## Calculated volume per atom and shear modulus for crystals that contain nickel

Below are volume per atom and shear modulus of 13 crystals that contain nickel. They come from SevenNet-l3i5 calculations run in SevenNet.

| crystal | structure | volume per atom (Å³) | shear modulus (GPa) |
|---|---|---|---|
| CoNi3 | Cu3Au type | 10.844 | 103.17 |
| MnCoNi6 | P4/mmm | 11.066 | 86.42 |
| CoNiPt6 | P4/mmm | 14.650 | 78.83 |
| CoNiPtRu | Pmmm | 12.795 | 76.72 |
| Fe5Co3Ni2 | Cmmm | 11.265 | 74.97 |
| MnNi6Pt | P4/mmm | 11.478 | 73.44 |
| NiBiO3 | cubic perovskite | 11.010 | 71.07 |
| CoNiCu2 | P4mm | 11.315 | 71.06 |
| Co2NiRu3 | P4/mmm | 12.074 | 57.81 |
| NdNi3C | Pm-3m | 12.899 | 28.86 |
| CoNiAu2Sn4 | C2/m | 20.147 | 24.32 |
| Ni5CuSn6 | P-3m1 | 17.564 | 22.20 |
| CrFeNi4S8 | F-43m | 15.276 | 20.40 |

Sorting by the volume per atom roughly sorts the crystals by the shear modulus in reverse. One exception involves CoNiPt6 and CoNiCu2. Of the two, CoNiPt6 has the larger volume per atom, 14.650 Å³ to 11.315 Å³. Its shear modulus, at 78.83 GPa, is higher than the 71.06 GPa of CoNiCu2. CoNiAu2Sn4 has the largest volume per atom in the table, at 20.147 Å³. CoNi3 has the smallest, at 10.844 Å³. CoNiPtRu and NdNi3C have nearly the same volume per atom, 12.795 Å³ and 12.899 Å³. Their shear modulus differs clearly: 76.72 GPa against 28.86 GPa.